## Crystals of space group Amm2: Young's modulus, longitudinal speed of sound, minimum optical phonon frequency and minimum direct gap

Below are 9 crystals of space group Amm2. For each, the table gives Young's modulus, longitudinal speed of sound, minimum optical phonon frequency and minimum direct gap, calculated with PBEsol in VASP 6.6.1.

<table>
<tr><th>crystal</th><th>Young's modulus (GPa)</th><th>longitudinal speed of sound (km/s)</th><th>min. optical phonon at Γ (cm⁻¹)</th><th>minimum direct gap (eV)</th></tr>
<tr><td>BaSiO3</td><td>138.7</td><td>5.61</td><td>124.44</td><td>3.41</td></tr>
<tr><td>AlGaB2N4</td><td>439.4</td><td>10.71</td><td>196.75</td><td>3.11</td></tr>
<tr><td>Sr2HfTiO6</td><td>214.6</td><td>6.45</td><td>72.87</td><td>2.95</td></tr>
<tr><td>K4Ag2BiAs</td><td>24.7</td><td>2.76</td><td>51.34</td><td>1.16</td></tr>
<tr><td>MgZn2CdO4</td><td>75.1</td><td>5.41</td><td>40.98</td><td>0.66</td></tr>
<tr><td>ZrPN3</td><td>153.2</td><td>8.08</td><td>64.02</td><td>0.57</td></tr>
<tr><td>Si5Ge3</td><td>141.8</td><td>6.76</td><td>76.29</td><td>0.50</td></tr>
<tr><td>Al4Sb3As</td><td>78.0</td><td>4.88</td><td>46.32</td><td>0.43</td></tr>
<tr><td>Al3InSb2As2</td><td>76.9</td><td>4.67</td><td>35.27</td><td>0.29</td></tr>
</table>

The highest longitudinal speed of sound belongs to AlGaB2N4 (10.71 km/s). The lowest longitudinal speed of sound belongs to K4Ag2BiAs (2.76 km/s). Crystals with a higher Young's modulus mostly have a higher longitudinal speed of sound as well. The trend is not strict. One exception is Sr2HfTiO6 compared with ZrPN3. The Young's modulus of Sr2HfTiO6 is higher (214.6 GPa against 153.2 GPa). Its longitudinal speed of sound, 6.45 km/s, is still lower than the 8.08 km/s of ZrPN3. A mean longitudinal speed of sound of 4.10 km/s holds for the 3 crystals that contain arsenic. The remaining crystals average 7.17 km/s.